The table lists the lattice parameter c and volume per atom of 8 crystals of space group P4mm, all calculated with optB86b-vdW+U in VASP 6.6.1.

| crystal | c (Å) | volume per atom (Å³) |
|---|---|---|
| CdSnO2 | 4.35 | 17.10 |
| MgSnO2 | 4.72 | 17.62 |
| GaCuO2 | 3.25 | 12.60 |
| LiGaO2 | 3.66 | 13.11 |
| ZnSnO2 | 4.57 | 16.85 |
| GaInO2 | 4.63 | 15.93 |
| CuSnO2 | 4.22 | 15.48 |
| GaHgO2 | 4.13 | 14.76 |

The lattice parameter c ranges from 3.25 Å for GaCuO2 to 4.72 Å for MgSnO2. Where the lattice parameter c is larger, the volume per atom tends to be larger too. The tendency fails for GaInO2 against CdSnO2: the lattice parameter c of GaInO2 is larger (4.63 Å versus 4.35 Å), and still its volume per atom is smaller (15.93 Å³ versus 17.10 Å³). On average, the lattice parameter c is 4.46 Å for the 4 crystals that contain tin and 3.92 Å for the others.